## Elastic constant C44, longitudinal speed of sound and transverse speed of sound of crystals that contain strontium from calculation

I ran PET-OMat-S calculations in UPET for 9 crystals that contain strontium, and the table gives the elastic constant C44, longitudinal speed of sound and transverse speed of sound that came out of them.

```
crystal                    C44 (GPa)  longitudinal speed of sound (km/s)  transverse speed of sound (km/s)
Sr2CrFeSe6 (Fm-3m)                 4                                3.10                             0.844
SrIrAs (P6_3/mmc)                 25                                3.74                             1.791
SrPH (R3m)                        29                                4.46                             2.571
SrTiNi2Sb2 (R3m)                  39                                4.46                             2.556
Sr3AlN3 (P6_3/m)                  37                                5.04                             2.908
SrSi2 (P4_332)                    41                                5.40                             2.977
SrLiAl3P4 (P-43m)                  9                                5.54                             2.242
SrCuO2 (P4/mmm)                   49                                5.90                             3.384
SrNbO3 (cubic perovskite)         51                                6.88                             3.583
```

A higher transverse speed of sound usually goes with a higher longitudinal speed of sound here. SrPH and SrLiAl3P4 go against this: with 2.571 km/s against 2.242 km/s, SrPH has the higher transverse speed of sound, while its longitudinal speed of sound (4.46 km/s) is lower than that of SrLiAl3P4 (5.54 km/s). The highest longitudinal speed of sound in the table belongs to SrNbO3, at 6.88 km/s, and the lowest to Sr2CrFeSe6, at 3.10 km/s.